### Calculated mean nearest-neighbour distance and formation energy of crystals that contain indium

Data: mean nearest-neighbour distance and formation energy of 15 crystals that contain indium, each value calculated in UPET 0.3.1 with PET-OMat-S.

| crystal | structure | mean nearest-neighbour distance (Å) | formation energy (eV/atom) |
|---|---|---|---|
| Al5InSb4As2 | Cm | 2.5926 | −0.21 |
| KIn2PC | P4mm | 2.5225 | 0.44 |
| Sc2AlInN4 | Fmmm | 2.1938 | −1.11 |
| In2Co3Ni3C2 | P-4m2 | 2.0817 | −0.03 |
| Sr2LuIn | Heusler | 3.5937 | 0.00 |
| YAlInN3 | P3m1 | 2.2517 | −0.76 |
| In2Co | C2/c | 2.6952 | 0.01 |
| In2B2PN3 | P3m1 | 1.7718 | 0.03 |
| In2CdSnAs2P2 | Fmm2 | 2.5992 | −0.17 |
| Sc5InN6 | R32 | 2.1581 | −1.53 |
| AlIn3Ag4Te8 | C2 | 2.7712 | −0.32 |
| YAlIn2N4 | Cmmm | 2.2138 | −0.52 |
| SrIn2Si2 | I4/mmm | 2.7942 | −0.09 |
| GaInBiP | R3m | 2.5342 | −0.09 |
| GaIn2AsN2 | Imm2 | 2.1948 | 0.01 |

For these crystals, the mean nearest-neighbour distance gives no clear indication of the formation energy. Averaged over the 6 crystals that contain nitrogen, the formation energy is −0.65 eV/atom. Averaged over the others, it is −0.05 eV/atom.

It should be kept in mind that these calculations do not decide whether all of the crystals can be made, and that some exist only on paper.